**Bulk moduli of crystals that contain tungsten**

Using the unnamed code and PBEsol, the bulk moduli were calculated for 9 crystals that contain tungsten, as listed in the table below. Keep in mind that the mean atomic mass comes straight from the formula, not from the calculations.

| crystal | mean atomic mass (u) | bulk modulus (GPa) |
|---|---|---|
| WRe3 (P6_3/mmc) | 185.6 | 366 |
| WRe3 (I4/mmm) | 185.6 | 367 |
| W2C (Pnnm) | 126.6 | 355 |
| W2C (P-3m1) | 126.6 | 333 |
| TiW (Cmmm) | 115.9 | 208 |
| WCo3 (P6_3/mmc) | 90.2 | 307 |
| WCo3 (Pm-3m) | 90.2 | 305 |
| WO3 (Cmcm) | 58.0 | 162 |
| CaWO4 (I4_1/a) | 48.0 | 81 |

The highest bulk modulus belongs to WRe3 (I4/mmm), and the lowest to CaWO4. A higher bulk modulus tends to come with a higher mean atomic mass in this table. It does not hold for WCo3 (P6_3/mmc) and TiW. Here the crystal with the higher bulk modulus, WCo3 (P6_3/mmc) (307 GPa against 208 GPa), is also the one whose mean atomic mass is lower (90.2 u against 115.9 u).